The following table collects maximum atomic spin moment and density of states near the Fermi level for 10 crystals of space group Amm2. These are calculated values, obtained with PBE using CP2K. The mean atomic mass in the table is not a result of the calculations. It follows directly from the formula.

```
crystal     max. spin moment of an atom (μB)  mean atomic mass (u)  DOS within 0.2 eV of the Fermi level (states/eV per atom)
CaMn5Ir2                                4.04                 87.40                                                        0.9
Co9Cu                                   1.69                 59.39                                                        0.8
MnFeCoPt                                3.89                 91.20                                                        0.7
CrW2As2C                                0.00                 96.92                                                        0.6
Zr2VIr3Si3                              1.86                 99.37                                                        0.5
TaMnH                                   1.87                 78.97                                                        0.5
Zr3VCN3                                 1.15                 47.33                                                        0.4
VMoO5                                   0.65                 32.41                                                        0.3
NaLaNi2O4                               0.48                 42.91                                                        0.3
CaVSeO2                                 1.11                 40.40                                                        0.3
```

- Among the crystals, 3 contain oxygen. Their mean density of states near the Fermi level is 0.3 states/eV per atom, against 0.6 states/eV per atom for the other crystals.
- If we compare the mean atomic mass with the density of states near the Fermi level, we see a general tendency for a higher mean atomic mass to come with a higher density of states near the Fermi level.
- The tendency is not without exceptions. Compare Zr2VIr3Si3 with Co9Cu: the mean atomic mass of Zr2VIr3Si3, 99.37 u, is higher than the 59.39 u of Co9Cu, and yet the density of states near the Fermi level of Zr2VIr3Si3, 0.5 states/eV per atom, is lower than that of Co9Cu, 0.8 states/eV per atom.
- CrW2As2C and CaMn5Ir2 also go against the tendency. CrW2As2C has the higher mean atomic mass of the two, 96.92 u compared with 87.40 u, but its density of states near the Fermi level of 0.6 states/eV per atom is lower than the 0.9 states/eV per atom of CaMn5Ir2.